Below are Young's modulus and elastic constant C13 of 11 crystals of four elements. None of the values is measured. They were computed in SevenNet with SevenNet-l3i5. Mean atomic mass comes from the chemical formula, not from the calculations.

\begin{tabular}{lrrr}
\hline
crystal & Young's modulus (GPa) & mean atomic mass (u) & C13 (GPa) \\
\hline
Al3NiPtRu (P4mm) & 110.93 & 73 & 154.3 \\
LuScAl2O6 (P-3m1) & 237.56 & 37 & 142.8 \\
ZnCdCu2O4 (P4/mmm) & 129.97 & 46 & 130.8 \\
Ti2NbAs2C (P3m1) & 148.40 & 58 & 125.1 \\
Nb4BPS2 (P-3m1) & 164.48 & 60 & 124.2 \\
HfTiPb2O6 (P4/mmm) & 215.43 & 74 & 102.7 \\
Zr3Cu3AuPb2 (P-62m) & 58.52 & 120 & 76.3 \\
Mg3ZnSi4N8 (R-3m) & 304.46 & 23 & 65.2 \\
La2HgSnO6 (R-3) & 48.16 & 69 & 41.7 \\
ScTiBi2O6 (R3) & 78.00 & 61 & 25.1 \\
GaHgSbS (R3m) & 42.68 & 106 & 22.4 \\
\hline
\end{tabular}

The mean atomic mass and the Young's modulus tend to move in opposite directions. Crystals with a higher mean atomic mass mostly have a lower Young's modulus. Compare HfTiPb2O6 with ZnCdCu2O4. The mean atomic mass of HfTiPb2O6 is higher, at 74 u against 46 u. The Young's modulus of HfTiPb2O6 is higher, at 215.43 GPa against 129.97 GPa. This breaks the trend. At the top of the Young's modulus range is Mg3ZnSi4N8, with 304.46 GPa. At the bottom is GaHgSbS, with 42.68 GPa.